# Calculated elastic constant C11 and entropy at 298 K of crystals that contain arsenic

The table lists the calculated elastic constant C11 and entropy at 298 K of 8 crystals that contain arsenic, obtained with PBEsol in VASP.

```
crystal                C11 (GPa)  entropy at 298 K (J/(K·mol of atoms))
K3As (P6_3/mmc)               25                                  48.99
InAs (rock salt)             152                                  44.67
KZnAs (P6_3/mmc)             108                                  39.37
BaRu2As2 (I4/mmm)            181                                  34.99
Ga3AlAs4 (P-4m2)             135                                  31.71
ZrCoAs (half-Heusler)        300                                  27.50
GaB2SbAs2 (I-4m2)            205                                  23.58
Al2GaAsN2 (I-4m2)            195                                  20.39
```

In most cases the elastic constant C11 is lower where the entropy at 298 K is higher. The tendency does not hold for ZrCoAs and Al2GaAsN2: the entropy at 298 K of ZrCoAs is higher (27.50 J/(K·mol of atoms) against 20.39 J/(K·mol of atoms)), while its elastic constant C11 is higher (300 GPa against 195 GPa).

The entropy at 298 K averages 25.23 J/(K·mol of atoms) among the 3 crystals that contain gallium and 39.10 J/(K·mol of atoms) among the rest. Of the crystals listed, K3As has the highest entropy at 298 K (48.99 J/(K·mol of atoms)) and Al2GaAsN2 the lowest entropy at 298 K (20.39 J/(K·mol of atoms)).